For 6 crystals that contain scandium, the following table gives the Poisson's ratio, electronic permittivity, mean nearest-neighbour distance and band gap as calculated with LDA in the unnamed plane-wave code.

| crystal | Poisson's ratio | electronic relative permittivity | mean nearest-neighbour distance (Å) | band gap (eV) |
|---|---|---|---|---|
| ScAl2InN4 (Pmmm) | 0.227 | 7.20 | 2.1352 | 1.9 |
| ScAlO3 (P6_3/mmc) | 0.286 | 4.08 | 1.8945 | 4.0 |
| Y2ScInN4 (R-3m) | 0.253 | 9.86 | 2.3179 | 0.7 |
| YScV2O8 (I-4) | 0.352 | 5.67 | 1.8016 | 2.5 |
| Sc3In2N5 (R-3m) | 0.255 | 9.28 | 2.2326 | 1.1 |
| Sc3GaInN5 (R3m) | 0.275 | 9.36 | 2.1949 | 1.0 |

The mean nearest-neighbour distance and the Poisson's ratio mostly pull in opposite directions here: a larger mean nearest-neighbour distance usually comes with a lower Poisson's ratio. Sc3In2N5 goes against this: its mean nearest-neighbour distance is larger than that of ScAl2InN4 (2.2326 Å against 2.1352 Å), yet its Poisson's ratio is higher (0.255 against 0.227). The Poisson's ratio ranges from 0.227 for ScAl2InN4 up to 0.352 for YScV2O8.